**Computed elastic constant C11 and Debye temperature for selected crystals that contain molybdenum**

For this exercise, the elastic constant C11 and Debye temperature of 11 crystals that contain molybdenum were calculated with MACE-MPA-0, using MACE, and collected in the table below.

| crystal | structure | C11 (GPa) | elastic Debye temperature (K) |
|---|---|---|---|
| Ag4Mo | I4/m | 135.9 | 245 |
| AgMo3 | Cu3Au type | 269.4 | 297 |
| Pd4Mo | I4/m | 276.0 | 354 |
| TiCo3Rh3Mo | P-4m2 | 351.6 | 481 |
| AgMo3 | Pm-3n | 412.8 | 333 |
| Zr2MoN3 | I4/mmm | 422.8 | 539 |
| MoTe3O12 | P4/mmm | 433.0 | 608 |
| Ti3Mo2N5 | I4/mmm | 471.8 | 586 |
| ZrTiMo2N4 | P3m1 | 539.5 | 675 |
| HfW2Mo3C6 | P3m1 | 587.7 | 536 |
| TaMoC2 | P-3m1 | 609.1 | 590 |

In this set, the Debye temperature ranged from 245 K for Ag4Mo to 675 K for ZrTiMo2N4. On the whole, the Debye temperature was higher where the elastic constant C11 was higher. This did not hold for HfW2Mo3C6 and MoTe3O12. Although the elastic constant C11 was higher for HfW2Mo3C6 (587.7 GPa) than for MoTe3O12 (433.0 GPa), the Debye temperature of HfW2Mo3C6 (536 K) was lower than that of MoTe3O12 (608 K). Another departure appeared when TaMoC2 was compared with ZrTiMo2N4. Although TaMoC2 had a higher elastic constant C11 (609.1 GPa versus 539.5 GPa), the Debye temperature we obtained for it, 590 K, was lower than that of ZrTiMo2N4, which was 675 K. The 3 crystals that contain silver had a mean Debye temperature of 292 K, against 546 K for the rest.